**A table of effective electron mass, lattice parameter b and lattice parameter c for crystals of space group P2/m that contain oxygen**

Each row of the table is one of 12 crystals of space group P2/m that contain oxygen, and the columns give the effective electron mass, lattice parameter b and lattice parameter c. These numbers were not measured but calculated, with PBE+D3(BJ) in VASP 6.6.1.

| crystal | electron mass (mₑ) | b (Å) | c (Å) |
|---|---|---|---|
| LiBiH4O4 | 0.71 | 3.6249 | 5.82 |
| AuBiH4O4 | 0.94 | 4.3003 | 6.66 |
| InAgH4O4 | 0.35 | 3.4548 | 6.45 |
| NbGaO4 | 0.58 | 3.0324 | 5.38 |
| AgAsH4O4 | 0.66 | 3.4031 | 6.52 |
| AgBiH4O4 | 0.59 | 3.7611 | 6.49 |
| MgZnH4O4 | 0.38 | 3.1831 | 5.51 |
| AgSbH4O4 | 0.59 | 3.6763 | 6.50 |
| YAgH4O4 | 0.43 | 3.5984 | 6.25 |
| CaCdH4O4 | 0.40 | 3.5741 | 6.14 |
| GaAgH4O4 | 0.36 | 3.1697 | 6.39 |
| GeSn3O8 | 0.29 | 3.1485 | 7.18 |

Of all the crystals in the table, AuBiH4O4 has the largest effective electron mass, at 0.94 mₑ, and GeSn3O8 has the smallest effective electron mass, at 0.29 mₑ. In this table, a larger effective electron mass mostly comes with a larger lattice parameter b. We should read this as a tendency, since not every pair of crystals follows it. One exception is given by NbGaO4 and InAgH4O4, with values of effective electron mass of 0.58 mₑ and 0.35 mₑ and values of lattice parameter b of 3.0324 Å and 3.4548 Å. Here the crystal with the larger effective electron mass, NbGaO4, has the smaller lattice parameter b. We find another exception in AgAsH4O4 and YAgH4O4. Although the effective electron mass is larger for AgAsH4O4 (0.66 mₑ) than for YAgH4O4 (0.43 mₑ), the lattice parameter b of AgAsH4O4, 3.4031 Å, is smaller than that of YAgH4O4, which is 3.5984 Å. The 3 crystals that contain bismuth have a mean effective electron mass of 0.75 mₑ, while the rest have a mean of 0.45 mₑ. For NbGaO4 the effective electron mass is 0.58 mₑ, and for AgBiH4O4 it is 0.59 mₑ, which is very close. The lattice parameter b of the two is not close at all: 3.0324 Å compared with 3.7611 Å.